**Results for crystals that contain tin: effective hole mass and minimum direct gap**

Calculations with LDA in SIESTA have given us the effective hole mass and minimum direct gap of 14 crystals that contain tin, which are set out in the table below. The structures used here were relaxed beforehand with PBE+D3(BJ). The column for mean atomic mass is derived from the formulas alone and required no calculation.

| crystal | structure | hole mass (mₑ) | mean atomic mass (u) | minimum direct gap (eV) |
|---|---|---|---|---|
| PtSnS4 | P2/m | 0.467 | 74 | 0.96 |
| ZrSn3Se6S2 | P3m1 | 0.499 | 82 | 0.81 |
| ZrSn2Se5S | P3m1 | 0.512 | 84 | 0.77 |
| Sn3Se5S | P3m1 | 0.518 | 87 | 0.66 |
| HfSnSe3S | P3m1 | 0.564 | 94 | 0.90 |
| Sn4SeS7 | P3m1 | 0.564 | 65 | 1.08 |
| Sn4Se3S5 | P3m1 | 0.574 | 73 | 0.87 |
| Sn3Se2S4 | P3m1 | 0.602 | 71 | 1.05 |
| MgSnO2 | Amm2 | 0.619 | 44 | 1.30 |
| ZrHfSnS6 | P3m1 | 0.652 | 65 | 1.38 |
| MgZnSn2O4 | P4mm | 0.706 | 49 | 1.51 |
| SnO | Cmc2_1 | 0.896 | 67 | 1.46 |
| ZnSnO2 | P4mm | 0.987 | 54 | 1.77 |
| MgSn3O4 | P4mm | 0.993 | 56 | 1.77 |

On average, the minimum direct gap is 0.94 eV among the 9 crystals that contain sulfur, compared with 1.56 eV among the rest of the table. On the whole, crystals with a larger minimum direct gap also tend to have a larger effective hole mass, although the trend is not without exceptions. The comparison between PtSnS4 and Sn3Se5S runs the other way. Although the minimum direct gap of PtSnS4 is larger, at 0.96 eV against 0.66 eV, its effective hole mass is smaller, at 0.467 mₑ against 0.518 mₑ.